Listed here are 16 crystals of space group Cm with their density, maximum zone-centre phonon frequency without LO shift and longitudinal speed of sound, all calculated at the PET-OMAD-S level using UPET.

| crystal | density (g/cm³) | max. phonon at Γ, no LO shift (cm⁻¹) | longitudinal speed of sound (km/s) |
|---|---|---|---|
| MgAl4SnN6 | 4.028 | 737 | 8.511 |
| Si5Ge3Sn4 | 4.213 | 465 | 4.508 |
| ZrSi2Ge2C | 4.757 | 816 | 5.330 |
| MgHfAl4N6 | 4.777 | 746 | 7.761 |
| In5AsP4 | 4.947 | 332 | 4.568 |
| Li2HgSnSe3S | 5.048 | 385 | 3.186 |
| In2IBr | 5.565 | 112 | 2.377 |
| Al2In4PN5 | 5.660 | 654 | 5.953 |
| AlGa2In3N6 | 6.245 | 665 | 6.395 |
| TaSi3Ge2C2 | 6.364 | 941 | 6.223 |
| BiSbTe2S | 6.871 | 217 | 2.772 |
| Sn5Pb5Te4S6 | 6.947 | 202 | 2.952 |
| Hg4TeSe2S | 7.949 | 245 | 2.857 |
| TaNbMo4P6 | 8.034 | 409 | 6.612 |
| HfTiC2 | 9.332 | 700 | 7.010 |
| TaNbAs2 | 10.077 | 272 | 4.823 |

On the whole, the maximum zone-centre phonon frequency without LO shift is higher where the longitudinal speed of sound is higher. The tendency does not hold for TaNbMo4P6 against ZrSi2Ge2C: the longitudinal speed of sound is higher for TaNbMo4P6 (6.612 km/s against 5.330 km/s), whereas its maximum zone-centre phonon frequency without LO shift is lower (409 cm⁻¹ against 816 cm⁻¹). MgAl4SnN6 and TaSi3Ge2C2 are a further exception: MgAl4SnN6 has the higher longitudinal speed of sound (8.511 km/s against 6.223 km/s), yet its maximum zone-centre phonon frequency without LO shift is lower (737 cm⁻¹ against 941 cm⁻¹).